**Overview of band gap, volume per atom and lattice parameter c in crystals of space group C2 that contain oxygen**

Values of band gap, volume per atom and lattice parameter c were calculated for 10 crystals of space group C2 that contain oxygen using WC in SIESTA and are tabulated here.

\begin{tabular}{lrrr}
\hline
crystal & band gap (eV) & volume per atom (Å³) & c (Å) \\
\hline
Si3Se2O4 & 2.4 & 17.6 & 5.805 \\
Li2TaNbO6 & 3.6 & 11.9 & 5.053 \\
Cu4SiCO6 & 1.5 & 13.8 & 5.690 \\
MgSc4HfIn2O12 & 2.6 & 14.1 & 5.764 \\
Si2SnO6 & 3.0 & 13.3 & 5.613 \\
Zr2HfTiS6O2 & 0.6 & 21.3 & 6.947 \\
TiGe2O6 & 3.8 & 14.5 & 5.746 \\
Ge3Se2O4 & 0.7 & 19.3 & 5.718 \\
Ti3Se2O4 & 1.4 & 24.4 & 6.692 \\
Zr2HfTiSO7 & 1.8 & 14.7 & 5.849 \\
\hline
\end{tabular}

The band gap ranges from 0.6 eV for Zr2HfTiS6O2 to 3.8 eV for TiGe2O6. As a rule, the band gap falls as the volume per atom rises, although individual crystals deviate. One exception is Si3Se2O4 compared with Cu4SiCO6. Its volume per atom of 17.6 Å³ exceeds the 13.8 Å³ of Cu4SiCO6, while its band gap of 2.4 eV is larger than the 1.5 eV of Cu4SiCO6. Likewise, TiGe2O6 has a larger volume per atom than Si2SnO6 (14.5 Å³ and 13.3 Å³), while its band gap of 3.8 eV is larger than the 3.0 eV found for Si2SnO6. TiGe2O6 and Zr2HfTiSO7 have nearly the same volume per atom (14.5 Å³ and 14.7 Å³) but clearly different band gap (3.8 eV and 1.8 eV).